The values in this table are calculated density and volume per atom for 8 crystals of two elements, obtained with PBE as implemented in the unnamed plane-wave code. No calculation is needed for the mean atomic mass, which follows from the formula.

| crystal | structure | density (g/cm³) | mean atomic mass (u) | volume per atom (Å³) |
|---|---|---|---|---|
| Zr2B3 | Pm-3m | 4.7 | 43 | 15.06 |
| Mg2Sn | Fm-3m | 3.5 | 56 | 26.39 |
| NbCl | Pmma | 4.7 | 64 | 22.45 |
| Zr2C | R-3m | 6.2 | 65 | 17.30 |
| Sc2Cd | cubic Laves | 4.6 | 67 | 24.09 |
| Zr3S2 | I4/mmm | 5.8 | 68 | 19.46 |
| TiGe4 | P4/mmm | 5.8 | 68 | 19.52 |
| CdTe | P6/mmm | 7.0 | 120 | 28.45 |

The mean atomic mass and the density tend to rise together: a higher mean atomic mass usually goes with a higher density. Sc2Cd and Zr2B3 go against this tendency. The mean atomic mass of Sc2Cd is higher (67 u against 43 u), yet its density is lower: 4.6 g/cm³ against 4.7 g/cm³. At 7.0 g/cm³, the density of CdTe is the highest in the table. The lowest is that of Mg2Sn, at 3.5 g/cm³. At nearly equal mean atomic mass, 64 u for NbCl and 65 u for Zr2C, the two crystals differ clearly in density, with 4.7 g/cm³ and 6.2 g/cm³.